## Band gaps across crystals of space group Pm that contain oxygen

For 12 crystals of space group Pm that contain oxygen, the band gaps given here were computed with rSCAN, using GPAW 26.7.0. Before these calculations, each structure was relaxed with PBEsol. The column of mean atomic masses is derived from the formulas and is independent of the calculations.

```
crystal	band gap (eV)	mean atomic mass (u)
MgBe3O4	6.4	14
ZnBe3O4	4.4	20
Al3GaO6	4.1	25
AlGaO3	3.5	29
Al2GaInO6	3.2	33
BaSrTi2O6	2.4	42
LaScInBiO6	2.4	60
Be3CdO4	2.3	25
MgZnCd2O4	1.0	47
ZnBe3SeO3	0.8	27
Zn3CdO4	0.7	47
LaScTiBiO6	0.0	54
```

Crystals with a higher mean atomic mass tend to have a smaller band gap, though the trend is not strict. Not every pair follows it, however. For LaScInBiO6 the mean atomic mass is 60 u and for ZnBe3SeO3 it is 27 u, so LaScInBiO6 has the higher mean atomic mass, but its band gap of 2.4 eV is larger than the 0.8 eV found for ZnBe3SeO3. Of the crystals in the table, MgBe3O4 has the largest band gap, at 6.4 eV, and LaScTiBiO6 has the smallest, at 0.0 eV. The 3 crystals that contain cadmium have a mean band gap of 1.3 eV, while the remaining ones average 3.0 eV.